## Calculated effective electron mass and band gap of crystals of space group P-3m1

The following table gathers calculated values of the effective electron mass and band gap for 6 crystals of space group P-3m1. All of them come from rSCAN calculations carried out in VASP. Before these calculations, all structures were relaxed with PBE.

| crystal | electron mass (mₑ) | band gap (eV) |
|---|---|---|
| HgPb2S3 | 0.179 | 0.3 |
| ScInN2 | 0.423 | 1.1 |
| GaInCu2O4 | 0.461 | 0.7 |
| ScGaCu2O4 | 0.479 | 1.2 |
| AlGaCu2O4 | 0.538 | 1.5 |
| SrHfAl2O6 | 1.443 | 3.2 |

- The effective electron mass is largest for SrHfAl2O6 (1.443 mₑ) and smallest for HgPb2S3 (0.179 mₑ).
- As a rule, crystals with a larger band gap also tend to have a larger effective electron mass, though the tendency is not strict.
- A counterexample is provided by ScInN2 and GaInCu2O4. With a band gap of 1.1 eV, ScInN2 lies above GaInCu2O4 at 0.7 eV, but its effective electron mass, at 0.423 mₑ, is smaller than the 0.461 mₑ found for GaInCu2O4.

Whether every crystal listed here can be made is not something these calculations can answer, and some are known only on paper.